### Density, formation energy and volume per atom of crystals that contain carbon: calculated values

The density, formation energy and volume per atom of 11 crystals that contain carbon are given below. These values come from calculations with rev-vdW-DF2 in Quantum ESPRESSO 7.5. The mean atomic masses require no calculation. They are taken from the formulas. We should keep one limit in mind. The calculations say nothing about whether each crystal can be made. Some are purely theoretical.

| crystal | structure | density (g/cm³) | mean atomic mass (u) | formation energy (eV/atom) | volume per atom (Å³) |
|---|---|---|---|---|---|
| Si7GeC6 | R3m | 3.4 | 24 | -0.108 | 12.0 |
| SiC | rock salt | 4.0 | 20 | 0.444 | 8.4 |
| ZrSi4Ge4C | R3m | 4.3 | 51 | 0.250 | 19.6 |
| Si4Ge2SnC3 | R3m | 4.6 | 41 | 0.094 | 14.9 |
| Ti4TeSe3C2 | Amm2 | 4.7 | 58 | -0.654 | 20.3 |
| SiGe6C3 | R3m | 5.2 | 50 | 0.363 | 16.0 |
| SiPbC2 | P-6m2 | 5.9 | 65 | 1.546 | 18.3 |
| Pb2Te5SeC | P3m1 | 7.3 | 127 | 0.373 | 28.8 |
| GePb4C3 | R3m | 8.8 | 117 | 1.251 | 22.0 |
| GePb4C3 | P3m1 | 8.9 | 117 | 1.253 | 21.9 |
| Ta2Ge2SnC | P3m1 | 9.2 | 106 | 0.342 | 19.1 |

Compare any two crystals in the table. In most cases, the one with the larger volume per atom also has the higher mean atomic mass. An exception to the trend: ZrSi4Ge4C has a larger volume per atom than SiPbC2 (19.6 Å³ against 18.3 Å³), but a lower mean atomic mass (51 u against 65 u). Likewise, Ti4TeSe3C2 does not follow the tendency when set beside Ta2Ge2SnC. Its volume per atom of 20.3 Å³ is larger than the 19.1 Å³ of Ta2Ge2SnC. Its mean atomic mass of 58 u is nevertheless lower than the 106 u of Ta2Ge2SnC. For Pb2Te5SeC the volume per atom is 28.8 Å³, the largest value in the table. For SiC it is 8.4 Å³, the smallest value. Of the crystals in the table, 6 contain silicon. Their average volume per atom is 14.9 Å³. For the remaining crystals the average is 22.4 Å³.